## Point defects in crystals that contain tellurium compared by change in volume per atom and distance to the site's neighbours

For 11 point defects in crystals that contain tellurium we give the change in volume per atom and distance to the site's neighbours. All values were computed with PBE+D3(BJ) using VASP.

```
crystal     crystal structure                                           defect  change in volume (%)  mean distance to neighbours (Å)
IrTe2               CdI2 type                                         11.1% Nb                  1.90                            2.791
Sb4Te3Se3                 P-1                       Cl-doped, cell of 30 atoms                  1.12                            3.132
W2TeSe3                 P-3m1                        I-doped, cell of 36 atoms                  1.03                            2.807
NbWTe2Se2                P3m1                       Ta-doped, cell of 24 atoms                  0.20                            2.673
MoTeSe                  P-6m2                       Cl-doped, cell of 24 atoms                 −0.24                            2.503
W3MoTe4Se4                 Cm                                         12.5% Sb                 −0.65                            2.773
WMoTeSe3                 P3m1                        V-doped, cell of 24 atoms                 −0.78                            2.489
In2TeSe                   R3m                       As-doped, cell of 28 atoms                 −1.32                            2.653
GaInTeSe                 P3m1                                          12.5% P                 −1.79                            2.518
Sb2Te2Se                 R-3m  12.5% P, +2% biaxial strain in the (0001) plane                 −2.39                            2.673
Pt3TeSe5                 P3m1                                            20% P                 −3.14                            2.438
```

The distance to the site's neighbours and the change in volume per atom tend to rise together. Sb2Te2Se with 12.5% P and Cl-doped MoTeSe go against this: Sb2Te2Se with 12.5% P has the larger distance to the site's neighbours (2.673 Å against 2.503 Å), yet its change in volume per atom is smaller (−2.39 % against −0.24 %).

GaInTeSe with 12.5% P and V-doped WMoTeSe3 are a further exception. GaInTeSe with 12.5% P has the larger distance to the site's neighbours (2.518 Å against 2.489 Å), yet its change in volume per atom of −1.79 % is smaller than that of V-doped WMoTeSe3, which is −0.78 %. The distance to the site's neighbours ranges from 2.438 Å for Pt3TeSe5 with 20% P to 3.132 Å for Cl-doped Sb4Te3Se3. With almost equal distances to the site's neighbours, 2.791 Å for IrTe2 with 11.1% Nb and 2.773 Å for W3MoTe4Se4 with 12.5% Sb, the two still differ clearly in change in volume per atom (1.90 %, −0.65 %).